## Volume per atom, maximum atomic spin moment and formation energy for crystals that contain calcium

The volume per atom, maximum atomic spin moment and formation energy of 8 crystals that contain calcium were calculated with PBE+U in VASP and are listed below. The mean atomic mass is not a calculated result. It follows from the formula.

| crystal | volume per atom (Å³) | max. spin moment of an atom (μB) | mean atomic mass (u) | formation energy (eV/atom) |
|---|---|---|---|---|
| Ca3ScCrO6 (R-3c) | 12.36 | 2.9 | 28 | −3.25 |
| Ca2FeO3F (P4/nmm) | 13.01 | 4.2 | 29 | −2.92 |
| CaVFeO4 (Pnma) | 11.02 | 4.3 | 30 | −2.51 |
| CaMn2As2O10 (Fddd) | 12.37 | 3.6 | 31 | −1.92 |
| Sr3CaMn4O12 (C2) | 11.48 | 3.2 | 36 | −2.46 |
| Cs2CaV2O7 (I4/mmm) | 15.48 | 0.0 | 43 | −2.42 |
| Ca2LuCoO5 (Ima2) | 13.94 | 2.9 | 44 | −2.93 |
| CaFeHgF6 (P-31c) | 15.64 | 4.4 | 46 | −2.77 |

The largest maximum atomic spin moment belongs to CaFeHgF6, at 4.4 μB. The smallest belongs to Cs2CaV2O7, at 0.0 μB. There is no clear relation between the maximum atomic spin moment and the volume per atom of these crystals. Average maximum atomic spin moment of the 3 crystals that contain iron: 4.3 μB. Of the others: 2.5 μB.